A data brief on crystals of space group Fm-3m that contain hydrogen: densities

The table below gives the densities of 14 crystals of space group Fm-3m that contain hydrogen, calculated with PBE in VASP. The mean atomic mass comes from the formula of each crystal rather than from the calculations.

| crystal | density (g/cm³) | mean atomic mass (u) |
|---|---|---|
| AlH7 | 1.45 | 4.3 |
| RbB3H3 | 2.02 | 17.3 |
| ZnBH6 | 2.22 | 10.3 |
| TiMnH6 | 2.23 | 13.6 |
| BaRhH6 | 2.88 | 30.8 |
| K3TaH6 | 2.89 | 30.4 |
| Ti2BeH6 | 3.32 | 12.3 |
| Ba8H | 3.69 | 122.2 |
| Ga2H3 | 4.23 | 28.5 |
| Ti8H | 4.55 | 42.7 |
| Ga3H | 5.62 | 52.5 |
| YbH3 | 8.89 | 44.0 |
| Rh8H | 11.89 | 91.6 |
| Hf8H | 13.15 | 158.8 |

The density ranges from 1.45 g/cm³ for AlH7 to 13.15 g/cm³ for Hf8H. Crystals with a higher density tend to have a higher mean atomic mass as well.

One exception is YbH3. Its density of 8.89 g/cm³ is higher than the 3.69 g/cm³ of Ba8H, but its mean atomic mass, 44.0 u, is lower than that of Ba8H, 122.2 u. Although the atoms of Ba8H are heavier than those of YbH3, Ba8H is less dense. Its volume per atom of 55.0 Å³, compared with 8.2 Å³, more than offsets the extra mass.

With PBE, calculated volumes usually come out a little large, so densities come out a little low.